Below are the defect formation energy, maximum shift of a host atom and outward shift of the neighbours of 7 point defects in crystals that contain silicon. The calculations used MACE-MPA-0 as implemented in MACE.

```
crystal     crystal structure                                             defect  defect formation energy (eV)  max. shift of a host atom (Å)  mean outward shift of neighbours (Å)
TaSi2                  P6_222                       Ta vacancy, cell of 26 atoms                         3.399                          0.122                                -0.046
Si2GeSnO8                Cmm2  Ge-on-Si antisite (site 1 of 2), cell of 24 atoms                         2.811                          0.100                                 0.077
Si                   P6_3/mmc                       Si vacancy, cell of 35 atoms                         2.739                          0.274                                -0.244
ZrTiSi4                  Amm2         Si vacancy (site 4 of 4), cell of 29 atoms                         1.876                          0.131                                -0.026
Ti2NiPtSi2             Pmc2_1                Ti-on-Pt antisite, cell of 24 atoms                         1.457                          0.065                                -0.001
WSiC2                  P6_3mc          C vacancy (3-fold site), cell of 31 atoms                         1.279                          0.274                                -0.086
SiGe3                    P3m1  Si-on-Ge antisite (site 3 of 6), cell of 32 atoms                         0.021                          0.052                                -0.043
```

Crystals with a larger maximum shift of a host atom mostly have a smaller outward shift of the neighbours. The Ge-on-Si antisite in Si2GeSnO8 and the Si-on-Ge antisite in SiGe3 go against this tendency. The Ge-on-Si antisite in Si2GeSnO8 has the larger maximum shift of a host atom (0.100 Å against 0.052 Å), yet its outward shift of the neighbours is larger: 0.077 Å against -0.043 Å. The defects are neutral. Their energies refer to atoms exchanged with the pure elements.